# The longitudinal speed of sound and effective hole mass of crystals of three elements

Using r2SCAN in GPAW, we calculated the longitudinal speed of sound and effective hole mass of 10 crystals of three elements, and the results are collected in the table below. The mean atomic mass in the table is not a calculated result, but follows directly from each formula.

```
crystal          structure  longitudinal speed of sound (km/s)  hole mass (mₑ)  mean atomic mass (u)
HfNiGe        half-Heusler                                 5.2           0.481                   103
ScTlSe2               R-3m                                 3.6           0.254                   102
CsGeBr3   cubic perovskite                                 3.3           0.066                    89
ZnCd2Se3             I-4m2                                 3.8           0.246                    88
Zn4TeSe3             P-43m                                 4.3           0.261                    78
TiFeTe        half-Heusler                                 5.9           1.154                    77
ZnIn2S4              P-42m                                 4.3           0.490                    60
CaMgGe        half-Heusler                                 5.5           0.964                    46
Al4As3P              P-4m2                                 6.5           0.289                    45
Al4AsP3              P-43m                                 7.5           0.335                    34
```

On the whole, crystals with a higher mean atomic mass have a lower longitudinal speed of sound, though the rule is not strict. The trend is not without exceptions. The mean atomic mass of HfNiGe is higher than that of ZnCd2Se3, 103 u compared with 88 u, but the longitudinal speed of sound of HfNiGe is higher: 5.2 km/s against 3.8 km/s. Al4AsP3 has the highest longitudinal speed of sound in the table, 7.5 km/s, and CsGeBr3 the lowest longitudinal speed of sound, 3.3 km/s.